### Table of effective electron mass and minimum direct gap for crystals of space group Imm2

I ran LDA calculations in GPAW on 9 crystals of space group Imm2 to get their effective electron mass and minimum direct gap. The table gives the results. The crystal structures were relaxed beforehand with PBE, not with the method used here.

| crystal | electron mass (mₑ) | minimum direct gap (eV) |
|---|---|---|
| Zn3Te2Se | 0.06 | 0.70 |
| Al2InAs2P | 0.08 | 0.93 |
| Si4SnC5 | 0.30 | 1.00 |
| Si2SnC3 | 0.29 | 1.16 |
| AlGaInP3 | 0.11 | 1.19 |
| Al2Ga2InP5 | 0.35 | 1.34 |
| ScTa2AlO8 | 0.88 | 2.58 |
| LuScTa2O8 | 0.96 | 3.27 |
| LaYAl2O6 | 0.81 | 4.07 |

LaYAl2O6 has the largest minimum direct gap in the table, 4.07 eV, and Zn3Te2Se the smallest, 0.70 eV. Crystals with a larger effective electron mass mostly have a larger minimum direct gap as well, though not without exceptions. An exception I find is Si4SnC5, whose effective electron mass (0.30 mₑ) is larger than that of AlGaInP3 (0.11 mₑ) while its minimum direct gap (1.00 eV) is smaller than that of AlGaInP3 (1.19 eV). The 3 crystals that contain oxygen have a mean minimum direct gap of 3.31 eV, the others one of 1.05 eV. These results say nothing about whether each crystal can actually be made, and some exist only on paper.